## Crystals that contain molybdenum and their density and formation energy

Below you'll find 9 crystals that contain molybdenum with their density and formation energy. These are calculated values. The method was r2SCAN, run in VASP 6.6.1.

| crystal | structure | density (g/cm³) | formation energy (eV/atom) |
|---|---|---|---|
| Hf3Nb2MoN6 | P-3m1 | 11.290 | -1.458 |
| Hf5TiMo2N4 | C2 | 11.511 | -1.140 |
| Mo3P | I-42m | 9.138 | -0.350 |
| Mo3Si4Ge2 | Fmm2 | 7.224 | -0.319 |
| Pd4Mo | I4/m | 11.652 | -0.086 |
| PdMoGe | P4/nmm | 9.583 | -0.079 |
| Al10CuMo | R-3 | 3.906 | -0.057 |
| Co5Ir3Mo8 | Fmm2 | 12.553 | -0.010 |
| Co4RuMo3 | C2 | 9.988 | 0.212 |

In this set, the density doesn't follow the formation energy in any clear direction. For density, Co5Ir3Mo8 is at the top with 12.553 g/cm³. Al10CuMo is at the bottom with 3.906 g/cm³.